For 10 crystals that contain nickel we have calculated the maximum instantaneous d-shell moment and Sommerfeld coefficient with PBEsol+DMFT, and the runs were done in w2dynamics. The results are tabulated below. The crystal structures had been relaxed beforehand with r2SCAN. DMFT describes the paramagnet at 600 K.

```
crystal,structure,max. instantaneous moment of a d shell (μB),Sommerfeld coefficient γ (mJ/(K²·mol of atoms))
HfNiGe,P6_3mc,1.01,0.670
NiSi2,fluorite,0.97,0.695
NiAu5Sn6,R-3,0.94,0.902
InNi2Cu,I4/mmm,0.96,1.059
NiCu3,P6_3/mmc,0.97,1.560
In2Ni3Sn,P6/mmm,0.98,1.878
Al2Ni5Pt,I4/mmm,1.01,4.791
Ni4Ir5,I4/mmm,1.06,5.280
Co6NiRu,Pmm2,1.64,12.555
Co2Ni4Pt3,C2/m,1.80,16.788
```

Maximum instantaneous d-shell moment and Sommerfeld coefficient broadly go together here: a larger maximum instantaneous d-shell moment usually comes with a larger Sommerfeld coefficient. HfNiGe goes against this: its maximum instantaneous d-shell moment is larger than that of InNi2Cu (1.01 μB against 0.96 μB), yet its Sommerfeld coefficient is smaller (0.670 mJ/(K²·mol of atoms) against 1.059 mJ/(K²·mol of atoms)). Maximum instantaneous d-shell moment runs from 0.94 μB for NiAu5Sn6 up to 1.80 μB for Co2Ni4Pt3.